## Minimum direct gaps of crystals of three elements

Here are 16 crystals of three elements. The columns show minimum direct gaps. These are calculated values. The method is HSE06, and the program is PySCF 2.15.1. Before these calculations, the structures were relaxed. The method for that step was rev-vdW-DF2. The mean atomic mass is not a calculated result. It follows from the formula.

```json
[
  {"crystal": "LiAlO2", "structure": "P4mm", "mean atomic mass (u)": 16, "minimum direct gap (eV)": 3.18},
  {"crystal": "LiGaO2", "structure": "P4mm", "mean atomic mass (u)": 27, "minimum direct gap (eV)": 2.05},
  {"crystal": "B2AsN", "structure": "P-6m2", "mean atomic mass (u)": 28, "minimum direct gap (eV)": 0.79},
  {"crystal": "GeSiC2", "structure": "P-6m2", "mean atomic mass (u)": 31, "minimum direct gap (eV)": 2.13},
  {"crystal": "GeSnO2", "structure": "Cmc2_1", "mean atomic mass (u)": 56, "minimum direct gap (eV)": 2.90},
  {"crystal": "Ge2SeS", "structure": "Pmn2_1", "mean atomic mass (u)": 64, "minimum direct gap (eV)": 1.68},
  {"crystal": "MoSeS", "structure": "P-6m2", "mean atomic mass (u)": 69, "minimum direct gap (eV)": 1.22},
  {"crystal": "SnPbO3", "structure": "P4mm", "mean atomic mass (u)": 75, "minimum direct gap (eV)": 3.20},
  {"crystal": "In2PBr", "structure": "P-6m2", "mean atomic mass (u)": 85, "minimum direct gap (eV)": 1.16},
  {"crystal": "AgBiS2", "structure": "P3m1", "mean atomic mass (u)": 95, "minimum direct gap (eV)": 2.18},
  {"crystal": "Cd2PI", "structure": "P3m1", "mean atomic mass (u)": 96, "minimum direct gap (eV)": 0.72},
  {"crystal": "In2PI", "structure": "P-6m2", "mean atomic mass (u)": 97, "minimum direct gap (eV)": 1.26},
  {"crystal": "InBiS2", "structure": "P3m1", "mean atomic mass (u)": 97, "minimum direct gap (eV)": 2.15},
  {"crystal": "PbSnS2", "structure": "Pmc2_1", "mean atomic mass (u)": 98, "minimum direct gap (eV)": 1.47},
  {"crystal": "Sn2AsBr", "structure": "Pmn2_1", "mean atomic mass (u)": 98, "minimum direct gap (eV)": 1.09},
  {"crystal": "SnPbI4", "structure": "R-3m", "mean atomic mass (u)": 139, "minimum direct gap (eV)": 2.53}
]
```

Compare the minimum direct gap with the mean atomic mass. No clear pattern appears. The top value of the minimum direct gap belongs to SnPbO3: 3.20 eV. The bottom value belongs to Cd2PI: 0.72 eV.